Band gaps of crystals of space group I-4

The table below covers 8 crystals of space group I-4. The band gaps in it were calculated with RPBE, using GPAW. The structures weren't relaxed again. They had been relaxed with r2SCAN before. The mean atomic mass isn't something we calculated. It follows directly from the formula.

| crystal | mean atomic mass (u) | band gap (eV) |
|---|---|---|
| TiSnSe4 | 80.41 | 0.61 |
| ZrSnSe4 | 87.64 | 1.00 |
| GeSnSe4 | 84.54 | 1.59 |
| Mg4HgTe5 | 93.58 | 1.73 |
| SiSnSe4 | 77.11 | 1.74 |
| VBO4 | 20.96 | 2.92 |
| SnSiO4 | 35.13 | 3.49 |
| SiGeO4 | 27.45 | 5.06 |

- For band gap, the two ends are SiGeO4 at 5.06 eV and TiSnSe4 at 0.61 eV.
- A crystal with a higher mean atomic mass here usually has a smaller band gap, though it isn't a strict rule.
- Against the trend, Mg4HgTe5 has a higher mean atomic mass than TiSnSe4, 93.58 u against 80.41 u, and a band gap that is larger, 1.73 eV against 0.61 eV.
- For the band gap, the 3 crystals that contain oxygen give a mean of 3.82 eV, and all the others a mean of 1.33 eV.